We calculated the formation energy and mean nearest-neighbour distance of 13 crystals that contain niobium. The method was PBE. The calculations ran in GPAW 26.7.0.

| crystal | formation energy (eV/atom) | mean nearest-neighbour distance (Å) |
|---|---|---|
| TaNbO5 (I4mm) | -2.64 | 1.912 |
| TiNbN2 (P3m1) | -1.03 | 1.977 |
| TiNb3O8 (Cmmm) | -2.66 | 2.009 |
| NbC (P6_3/mmc) | -0.49 | 2.139 |
| HfNb2N3 (I4/mmm) | -1.24 | 2.187 |
| Ta3Nb2C5 (C2/m) | -0.65 | 2.231 |
| TaNbC2 (R-3m) | -0.65 | 2.234 |
| Ta3NbSiC3 (Immm) | -0.20 | 2.252 |
| TaNbSiC (P4/mmm) | 0.06 | 2.408 |
| ScNbGe2 (Pmn2_1) | -0.59 | 2.641 |
| Ti2TaNbAl4Ru8 (I4/mmm) | -0.71 | 2.654 |
| Nb6AlSb (Pm-3) | -0.24 | 2.656 |
| NbMo (CsCl type) | -0.13 | 2.792 |

Crystals with a larger mean nearest-neighbour distance mostly have a higher formation energy as well. An exception is Ti2TaNbAl4Ru8. Its mean nearest-neighbour distance of 2.654 Å is larger than the 2.139 Å of NbC. Its formation energy of -0.71 eV/atom is lower than the -0.49 eV/atom of NbC.